## Results for crystals that contain phosphorus: density, formation energy and mean nearest-neighbour distance

The table lists the density, formation energy and mean nearest-neighbour distance of 10 crystals that contain phosphorus. All values come from calculations with PBE in GPAW 26.7.0.

```
crystal     structure  density (g/cm³)  formation energy (eV/atom)  mean nearest-neighbour distance (Å)
Rb2K2PCl         R-3m             2.04                       -0.73                               3.2783
K4BeAsP           R3m             1.91                       -0.41                               2.7818
Mg3Sb2P4        P-43m             3.13                       -0.13                               2.6525
In2AsP         Pmn2_1             5.01                       -0.25                               2.5994
Li5HfP3          C2/c             3.17                       -0.82                               2.5347
ZrCuP           P-62m             6.78                       -0.80                               2.5166
Al5InAs3P3         Cm             3.40                       -0.49                               2.4241
LiNi6P4         P-6m2             6.13                       -0.55                               2.2882
LiCo6P4         P-6m2             6.48                       -0.64                               2.2647
BP          rock salt             3.43                        0.64                               2.1617
```

Rb2K2PCl shows the largest mean nearest-neighbour distance in the table, at 3.2783 Å, while BP shows the smallest mean nearest-neighbour distance, at 2.1617 Å. In most pairs of crystals, the one with the higher density has the smaller mean nearest-neighbour distance. Compared with BP, ZrCuP has a higher density (6.78 g/cm³ against 3.43 g/cm³) and still a mean nearest-neighbour distance that is larger (2.5166 Å against 2.1617 Å).